## Crystals that contain germanium and their formation energy, minimum direct gap and volume per atom

Here we have 11 crystals that contain germanium, and for each one the table lists the formation energy, minimum direct gap and volume per atom, which we calculated with r2SCAN in VASP 6.6.1.

```
crystal             formation energy (eV/atom)  minimum direct gap (eV)  volume per atom (Å³)
Si3GeSn2 (Imm2)                         0.1259                     0.81                  25.1
MgCu2GeTe4 (I-4)                       -0.3316                     0.28                  28.4
Ca6SiGeO2 (P4/mmm)                     -1.6939                     0.21                  20.9
Si3Ge12Sn (Pm)                          0.0337                     0.27                  22.9
KSrGeO3F (P-6m2)                       -2.3673                     3.27                  19.2
SiGeSn2O8 (I-4m2)                      -2.0227                     2.47                  11.0
Ge3Te2Se (C2/m)                        -0.0335                     0.25                  25.1
SiGeO4 (P312)                          -2.3782                     5.08                  16.5
TiGe2SnO6 (Fm-3m)                      -1.6231                     2.21                  12.2
ZnGeP2 (I-42d)                         -0.2863                     1.63                  19.9
Si3Ge2PbN8 (Pm)                        -0.4627                     1.87                  12.1
```

For minimum direct gap, the two ends are SiGeO4 at 5.08 eV and Ca6SiGeO2 at 0.21 eV. There's a tendency here in the other direction. Where the minimum direct gap is larger, the volume per atom is usually smaller. Against the trend, MgCu2GeTe4 has a larger minimum direct gap than Ca6SiGeO2, 0.28 eV against 0.21 eV, and a volume per atom that is larger, 28.4 Å³ against 20.9 Å³. For the minimum direct gap, the 5 crystals that contain oxygen give a mean of 2.65 eV, and all the others a mean of 0.85 eV.